### Volume per atom, elastic constant C12 and lattice parameter c of crystals of space group I4_1/a that contain oxygen

The table lists 17 crystals of space group I4_1/a that contain oxygen with their volume per atom, elastic constant C12 and lattice parameter c. All values come from PET-OMAD-S calculations run in UPET 0.3.1.

| crystal | volume per atom (Å³) | C12 (GPa) | c (Å) |
|---|---|---|---|
| GeSnO4 | 10.4 | 166.21 | 10.6819 |
| BiAsO4 | 12.7 | 128.58 | 11.6780 |
| NiAu2O4 | 11.6 | 108.05 | 10.8687 |
| YAsO4 | 11.7 | 140.45 | 11.1767 |
| ZrGeO4 | 10.4 | 171.21 | 10.5274 |
| BaWO4 | 16.5 | 56.58 | 12.5677 |
| VPO4 | 8.7 | 141.48 | 10.0905 |
| KTcO4 | 16.8 | 15.91 | 12.6334 |
| BiSbO4 | 13.5 | 139.11 | 11.3946 |
| InAsO4 | 11.0 | 138.39 | 11.1792 |
| BiVO4 | 12.6 | 116.18 | 11.5604 |
| SbAsO4 | 12.2 | 177.54 | 11.4759 |
| CaWO4 | 12.8 | 69.64 | 11.2582 |
| NaReO4 | 14.0 | 10.70 | 11.5139 |
| VAlO4 | 10.2 | 138.18 | 12.2521 |
| NaIO4 | 14.4 | 22.22 | 12.0000 |
| ZrHfO4 | 11.0 | 120.33 | 10.3396 |

- In the table, SbAsO4 has the highest elastic constant C12. That value is 177.54 GPa. At the other end sits NaReO4, with 10.70 GPa.
- The volume per atom and the elastic constant C12 tend to go opposite ways. A larger volume per atom usually comes with a lower elastic constant C12. There can be exceptions.
- Compare SbAsO4 with VAlO4. The volume per atom is 12.2 Å³ for SbAsO4 and 10.2 Å³ for VAlO4. The elastic constant C12 is 177.54 GPa for SbAsO4 and 138.18 GPa for VAlO4. So here the trend breaks, since the elastic constant C12 of SbAsO4 is higher.
- 4 of the crystals contain arsenic. Their average elastic constant C12 comes to 146.24 GPa. The other crystals average 98.14 GPa.